**Data for films with (001) faces: calculated density of states near the Fermi level and work function**

This table collects calculated density of states near the Fermi level and work function for 9 films with (001) faces. The method throughout is PBE, and the program is VASP.

| crystal | crystal structure | film | DOS within 0.2 eV of the Fermi level (states/eV per atom) | work function (eV) |
|---|---|---|---|---|
| NbW2(001) | I4/mmm | 9.7 Å | 1.605 | 4.086 |
| HfTiSi4(001) | – | 9 Å, Hf at the surface | 0.591 | 3.607 |
| FeCo(001) | Imma | 4.0 Å | 0.762 | 4.722 |
| VB(001) | Cmcm | 7.4 Å | 0.426 | 3.971 |
| Ni4W(001) | I4/m | 3.6 Å | 1.241 | 4.959 |
| Fe(001) | fcc | 8.7 Å | 0.969 | 4.687 |
| Hf2TaC3(001) | I4/mmm | 6.9 Å | 0.249 | 3.348 |
| Mg2Zn(001) | C2/c | 12.4 Å | 0.359 | 3.819 |
| Ni3Bi4(001) | C2/m | 5.5 Å | 0.574 | 3.879 |

Broadly, the density of states near the Fermi level follows the work function: a larger work function mostly goes with a higher density of states near the Fermi level. Compare FeCo(001) with NbW2(001): the work function of FeCo(001) is larger (4.722 eV against 4.086 eV), while its density of states near the Fermi level is lower (0.762 states/eV per atom against 1.605 states/eV per atom). This runs against the tendency.